Fermi velocity and density of states near the Fermi level across crystals that contain molybdenum

This screening covered 7 crystals that contain molybdenum. Their Fermi velocity and density of states near the Fermi level were computed with PBE in Elk and are collected in the table. All calculations start from structures previously relaxed with PBEsol. The mean atomic mass column needs no calculation, since it is fixed by the formula of each crystal.

| crystal | mean Fermi velocity (×10⁵ m/s) | DOS within 0.2 eV of the Fermi level (states/eV per atom) | mean atomic mass (u) |
|---|---|---|---|
| TaRuWMo (F-43m) | 4.0 | 0.757 | 140 |
| NbMo (Cmmm) | 7.8 | 0.612 | 94 |
| WMo2 (Fmmm) | 7.3 | 0.573 | 125 |
| WMoN2 (Pmm2) | 5.6 | 0.514 | 77 |
| TiMoC2 (P-3m1) | 3.1 | 0.494 | 42 |
| HfMoC2 (P-3m1) | 3.3 | 0.393 | 75 |
| Mo2SiC (P-6m2) | 4.3 | 0.392 | 58 |

Crystals with a higher density of states near the Fermi level tend to have a higher mean atomic mass as well, though not without exceptions. The trend has exceptions. NbMo has a higher density of states near the Fermi level than WMo2 (0.612 states/eV per atom against 0.573 states/eV per atom), yet its mean atomic mass, 94 u, is lower than that of WMo2, 125 u. Of all the crystals in the table, TaRuWMo has the highest density of states near the Fermi level (0.757 states/eV per atom) and Mo2SiC has the lowest density of states near the Fermi level (0.392 states/eV per atom).